The table below collects the bulk modulus, Young's modulus and volume per atom of 8 crystals that contain zirconium, all of them calculated with PET-OMat-S in UPET 0.3.1.

```
crystal,bulk modulus (GPa),Young's modulus (GPa),volume per atom (Å³)
ZrHf2Ti2N5 (Cm),255.36,346.4,11.05
Zr4HfTi2WN8 (I4/mmm),260.61,338.9,11.26
Zr3HfTi2N6 (Cm),239.39,340.5,11.29
ZrWC2 (P4/mmm),273.26,422.1,11.56
Zr3Si3N8 (R3),147.53,188.3,12.05
Li5ZrP3 (C2/c),46.58,75.0,17.81
Zr3HfPt4Ge4 (P-43m),142.04,149.8,19.83
NaLi2ZrCuSe4 (P-42m),24.89,20.9,26.71
```

The bulk modulus and the Young's modulus tend to go together: where the bulk modulus is higher, the Young's modulus is mostly higher as well. The tendency does not hold everywhere. Compared with ZrHf2Ti2N5, Zr4HfTi2WN8 has the higher bulk modulus (260.61 GPa against 255.36 GPa) but a Young's modulus that is lower, 338.9 GPa against 346.4 GPa. The 3 crystals that contain titanium have a mean Young's modulus of 341.9 GPa, whereas the others average 171.2 GPa.